The elastic constant C44, minimum optical phonon frequency, mean nearest-neighbour distance and transverse speed of sound given here for 18 crystals of space group R3m are calculated values, obtained with PBEsol in Quantum ESPRESSO.

```
crystal	C44 (GPa)	min. optical phonon at Γ (cm⁻¹)	mean nearest-neighbour distance (Å)	transverse speed of sound (km/s)
CsNO3	4.90	86.1	1.6285	1.228
Pb2ClF3	9.92	38.9	2.5210	1.434
CsGeCl3	13.09	43.2	2.6900	1.704
YAsO3	18.86	131.0	1.8813	2.283
GaHgSbSe	20.52	27.6	2.5550	1.829
In7As6P	23.64	24.6	2.6150	2.214
YScN2	24.93	111.8	2.1283	2.810
ZnAlSbS	25.95	53.9	2.4139	2.577
GaTlAsP	28.69	43.4	2.4393	2.254
ZrVC2	34.84	139.5	1.9739	3.052
KNbO3	35.99	177.9	2.0723	3.151
Al4As3P	36.23	58.9	2.4222	3.481
Al3B2As3P2	43.66	54.8	2.1939	3.863
BaTiO3	43.81	168.9	2.0582	3.096
Y2ScGaN4	85.33	78.1	2.2851	3.695
B2SbP	98.15	146.9	2.0264	4.700
AlInO3	104.82	179.3	1.9379	3.910
ScAl2InN4	126.36	122.9	2.1331	5.053
```

A larger mean nearest-neighbour distance is in general accompanied by a lower minimum optical phonon frequency. An exception is formed by KNbO3 and CsNO3: KNbO3 has the larger mean nearest-neighbour distance (2.0723 Å against 1.6285 Å), yet its minimum optical phonon frequency is higher (177.9 cm⁻¹ against 86.1 cm⁻¹). With 179.3 cm⁻¹, the minimum optical phonon frequency of AlInO3 is the highest in the table. That of In7As6P, 24.6 cm⁻¹, is the lowest.